Point defects in crystals that contain tin and their gap between filled and empty levels and maximum atomic spin moment

Here we collect 8 point defects in crystals that contain tin. For each one the table gives the gap between filled and empty levels and maximum atomic spin moment, calculated with PBE using VASP 6.6.1.

| crystal | crystal structure | defect | gap between filled and empty levels (eV) | max. spin moment of an atom (μB) |
|---|---|---|---|---|
| Si3SnO8 | C2/m | 6.25% N | 1.08 | 0.6 |
| Na6Sn2S7 | C2/c | Al-doped, cell of 30 atoms | 0.21 | 0.3 |
| SiGe2Sn3N8 | Pm | 12.5% C | 0.12 | 0.4 |
| Na2CoSnO4 | C2/m | Sb-doped, cell of 32 atoms | 0.09 | 2.4 |
| ZnSnO3 | C2/m | Al-doped, cell of 30 atoms | 0.06 | 0.3 |
| Cs2SnI6 | Fm-3m | Sn vacancy, cell of 35 atoms | 0.00 | 0.4 |
| Mg2GeSnO6 | R3 | In-doped, cell of 40 atoms | 0.00 | 0.1 |
| HfSnO4 | Cmmm | Hf vacancy, cell of 23 atoms | 0.00 | 0.6 |

Knowing the maximum atomic spin moment of one of these crystals tells you little about its gap between filled and empty levels.